### Table of Young's modulus and band gap, crystals that contain indium

Below, 6 crystals that contain indium with their Young's modulus and band gap, each value calculated at the r2SCAN level in VASP 6.6.1.

```
crystal         structure  Young's modulus (GPa)  band gap (eV)
InPt3          Cu3Au type                    193           0.00
GaIn2As2P           I-4m2                     91           0.50
Al2GaInSb2As2          Pm                     81           0.00
InO                I4/mmm                     73           1.05
GaIn3H12             R-3m                     57           0.87
InAgS2              I-42d                     41           0.81
```

As band gap goes up, Young's modulus mostly goes down: entries with a larger band gap usually show a lower Young's modulus. Compare InO with InAgS2: band gap 1.05 eV against 0.81 eV, so InO has the larger band gap. Its Young's modulus, 73 GPa, is still higher than the 41 GPa of InAgS2.